We look at 11 crystals of the Cu3Au type. Their densities of states near the Fermi level were calculated with LDA. The code was PySCF. The crystal structures were relaxed beforehand with PBEsol. Mean atomic mass comes from the formula alone. No calculation is needed.

```json
[
  {"crystal": "YPt3", "DOS within 0.2 eV of the Fermi level (states/eV per atom)": 0.715, "mean atomic mass (u)": 168.5},
  {"crystal": "CaPb3", "DOS within 0.2 eV of the Fermi level (states/eV per atom)": 0.356, "mean atomic mass (u)": 165.4},
  {"crystal": "CaTl3", "DOS within 0.2 eV of the Fermi level (states/eV per atom)": 0.542, "mean atomic mass (u)": 163.3},
  {"crystal": "GdSn3", "DOS within 0.2 eV of the Fermi level (states/eV per atom)": 0.476, "mean atomic mass (u)": 128.3},
  {"crystal": "PtRu3", "DOS within 0.2 eV of the Fermi level (states/eV per atom)": 0.981, "mean atomic mass (u)": 124.6},
  {"crystal": "LaIn3", "DOS within 0.2 eV of the Fermi level (states/eV per atom)": 0.501, "mean atomic mass (u)": 120.8},
  {"crystal": "ScPd3", "DOS within 0.2 eV of the Fermi level (states/eV per atom)": 0.670, "mean atomic mass (u)": 91.1},
  {"crystal": "Fe3Pt", "DOS within 0.2 eV of the Fermi level (states/eV per atom)": 1.076, "mean atomic mass (u)": 90.7},
  {"crystal": "Fe3Ge", "DOS within 0.2 eV of the Fermi level (states/eV per atom)": 0.815, "mean atomic mass (u)": 60.0},
  {"crystal": "CoNi3", "DOS within 0.2 eV of the Fermi level (states/eV per atom)": 1.505, "mean atomic mass (u)": 58.8},
  {"crystal": "FeCo3", "DOS within 0.2 eV of the Fermi level (states/eV per atom)": 1.019, "mean atomic mass (u)": 58.2}
]
```

- There is a tendency here. A higher density of states near the Fermi level mostly means a lower mean atomic mass.
- Compare YPt3 with GdSn3. YPt3 has the higher density of states near the Fermi level: 0.715 states/eV per atom against 0.476 states/eV per atom. Its mean atomic mass is higher, though: 168.5 u against 128.3 u.
- The highest density of states near the Fermi level in the table belongs to CoNi3. The lowest belongs to CaPb3.